Calculated ionisation energy and electron affinity for films with (11-20) faces that contain arsenic

For 10 films with (11-20) faces that contain arsenic we calculated the ionisation energy and electron affinity with LAK in VASP 6.6.1, and the table collects those values. The structures weren't relaxed again. They had been relaxed with PBE before.

| crystal | crystal structure | film | ionisation energy (eV) | electron affinity (eV) |
|---|---|---|---|---|
| Mg2AsI(11-20) | R3m | 8.8 Å | 5.298 | 3.42 |
| Al2BiAs(11-20) | P3m1 | 10.7 Å | 4.642 | 3.56 |
| GaInSbAs(11-20) | P3m1 | 8.7 Å | 5.095 | 3.73 |
| AlInAs2(11-20) | R3m | 8.4 Å | 5.469 | 3.76 |
| Ga3SbAs2(11-20) | P3m1 | 8.4 Å | 5.032 | 3.79 |
| Al2SbAs(11-20) | R3m | 8.5 Å | 5.293 | 3.94 |
| Al5SbAs3P(11-20) | R3m | 8.2 Å | 5.381 | 4.00 |
| Al5B5As8P2(11-20) | – | 9 Å, P at the surface | 5.272 | 4.46 |
| Al2GaSb2As(11-20) | P3m1 | 6.4 Å | 5.138 | 4.66 |
| B2SbAs(11-20) | P3m1 | 5.3 Å | 5.356 | 5.31 |

The ionisation energy spans from 4.642 eV for Al2BiAs(11-20) up to 5.469 eV for AlInAs2(11-20). Electron affinity and ionisation energy don't seem to be connected in any clear way for these crystals.